# Computed formation energy, volume per atom and density of crystals that contain vanadium

Calculated values (PBE, VASP) of the formation energy, volume per atom and density are listed for 8 crystals that contain vanadium. The mean atomic mass is not a calculated result. It follows from the formula.

| crystal | structure | mean atomic mass (u) | formation energy (eV/atom) | volume per atom (Å³) | density (g/cm³) |
|---|---|---|---|---|---|
| V3IrO6 | R3m | 44.10 | −1.5647 | 21.0 | 3.48 |
| Li2NbVO6 | R3 | 25.37 | −2.4539 | 10.3 | 4.07 |
| VO | rock salt | 33.47 | −1.4576 | 9.6 | 5.78 |
| NbV2B3 | P-3m1 | 37.87 | −0.4614 | 10.7 | 5.90 |
| VAlCu4O6 | F222 | 35.68 | −1.2430 | 10.0 | 5.92 |
| VPdSi | P-62m | 61.82 | −0.4721 | 14.3 | 7.19 |
| Nb3V3Mn2 | R3m | 67.68 | −0.0541 | 14.4 | 7.80 |
| ZrVMo2 | P2/m | 83.52 | 0.0716 | 16.6 | 8.37 |

Crystals with a higher mean atomic mass mostly have a larger volume per atom as well. This does not hold for Nb3V3Mn2 and V3IrO6. The mean atomic mass of Nb3V3Mn2, 67.68 u, exceeds the 44.10 u of V3IrO6, but the volume per atom of Nb3V3Mn2 is smaller: 14.4 Å³ against 21.0 Å³.